# Calculated density of states near the Fermi level, change in volume per atom and distance to the site's neighbours of point defects in crystals that contain calcium

The following table reports the density of states near the Fermi level, change in volume per atom and distance to the site's neighbours of 8 point defects in crystals that contain calcium. All values were computed at the PBE level with GPAW 26.7.0.

```
crystal	crystal structure	defect	DOS within 0.4 eV of the Fermi level (states/eV per atom)	change in volume (%)	mean distance to neighbours (Å)
CaMg4Hf	P-6m2	25% Y	1.007	-0.870	3.504
CaMnSi	P4/nmm	25% Fe	0.664	-1.657	2.379
CaFe2As2	I4/mmm	25% Ru	0.627	2.865	2.402
CaAl2	cubic Laves	6.25% La	0.541	0.006	3.367
CaLiCu4	Cmmm	16.7% Zr, +0.5% biaxial strain in the (100) plane	0.458	-0.590	3.141
Ca2N	R-3m	25% C	0.417	4.718	2.486
CaBe2Ge2	P4/nmm	Ni-doped, cell of 30 atoms	0.234	0.108	2.414
CaSi2	CdI2 type	Bi-doped, cell of 27 atoms	0.227	3.645	2.707
```

In general, a larger change in volume per atom is accompanied by a lower density of states near the Fermi level. One departure from the trend involves CaFe2As2 with 25% Ru and CaLiCu4 with 16.7% Zr: CaFe2As2 with 25% Ru has the larger change in volume per atom of the two (2.865 % versus -0.590 %) but the higher density of states near the Fermi level (0.627 states/eV per atom versus 0.458 states/eV per atom).